## Comparing density of states near the Fermi level and formation energy among crystals that contain gold

Below, 8 crystals that contain gold are compared by their density of states near the Fermi level and formation energy, each calculated with PBEsol+D3(BJ) as implemented in GPAW.

```
crystal               DOS within 0.2 eV of the Fermi level (states/eV per atom)  formation energy (eV/atom)
MgAu2 (I4/mmm)                                                            0.299                       -0.49
Al2Au (antifluorite)                                                      0.299                       -0.41
AlAu2 (I4/mmm)                                                            0.228                       -0.37
GaAu2 (I4/mmm)                                                            0.272                       -0.17
CdAg2Au (P-3m1)                                                           0.270                       -0.05
InAg2Au (P-3m1)                                                           0.290                        0.00
Ag2AuSn (P-3m1)                                                           0.286                        0.02
Ag2AuSb (P-3m1)                                                           0.319                        0.09
```

The highest density of states near the Fermi level in the table belongs to Ag2AuSb (0.319 states/eV per atom), and the lowest to AlAu2 (0.228 states/eV per atom). The density of states near the Fermi level does not follow the formation energy in any clear way across this set.